### Computed longitudinal speed of sound and minimum optical phonon frequency of crystals of four elements

The following table covers 18 crystals of four elements and gives their longitudinal speed of sound and minimum optical phonon frequency as calculated with PBEsol in GPAW.

| crystal | longitudinal speed of sound (km/s) | min. optical phonon at Γ (cm⁻¹) |
|---|---|---|
| LuCoCuP2 (I-4m2) | 5.51 | 128.3 |
| CaLi4MgSi2 (R3m) | 5.60 | 117.8 |
| Hf2TaNbC4 (P4/mmm) | 6.92 | 116.5 |
| CaAlPO (P6_3mc) | 7.24 | 95.9 |
| Cs2GaAgF6 (Fm-3m) | 3.63 | 72.1 |
| AlCdPS (R3m) | 5.52 | 68.0 |
| SrTi2PbO6 (Pmm2) | 5.84 | 60.4 |
| Zn2BeSeS2 (P3m1) | 5.48 | 55.4 |
| K2Be2SbAs (P-6m2) | 4.74 | 53.4 |
| InCuSeS (Pmm2) | 4.36 | 53.0 |
| MgZnCdS3 (P3m1) | 4.98 | 49.5 |
| SrAlGaSe4 (P4/nbm) | 3.67 | 47.6 |
| CdSnAsP (I2_12_12_1) | 4.25 | 47.5 |
| ZnSiBiSb (I2_12_12_1) | 3.70 | 40.3 |
| Al2In2BiP3 (Amm2) | 4.63 | 33.4 |
| Cd2HgTe2Se (I-4m2) | 3.14 | 24.7 |
| GaAuHg2Te4 (I-4) | 3.03 | 22.2 |
| PdPtSe2S2 (P2_1/c) | 3.11 | 10.6 |

In general, where the longitudinal speed of sound is higher, the minimum optical phonon frequency is higher too. The trend fails for MgZnCdS3 against Cs2GaAgF6: MgZnCdS3 leads in longitudinal speed of sound (4.98 km/s against 3.63 km/s), but its minimum optical phonon frequency is lower (49.5 cm⁻¹ against 72.1 cm⁻¹). LuCoCuP2 and CaAlPO form another counterexample. CaAlPO carries the higher longitudinal speed of sound of the two, 7.24 km/s to 5.51 km/s, yet CaAlPO ends up with a lower minimum optical phonon frequency, 95.9 cm⁻¹ versus 128.3 cm⁻¹. For the 3 crystals that contain gallium, the longitudinal speed of sound averages 3.44 km/s. The rest average 5.00 km/s. Similar longitudinal speeds of sound, 5.51 km/s for LuCoCuP2 and 5.52 km/s for AlCdPS, go with distinct minimum optical phonon frequencies, 128.3 cm⁻¹ and 68.0 cm⁻¹. The longitudinal speed of sound ranges from 3.03 km/s for GaAuHg2Te4 up to 7.24 km/s for CaAlPO.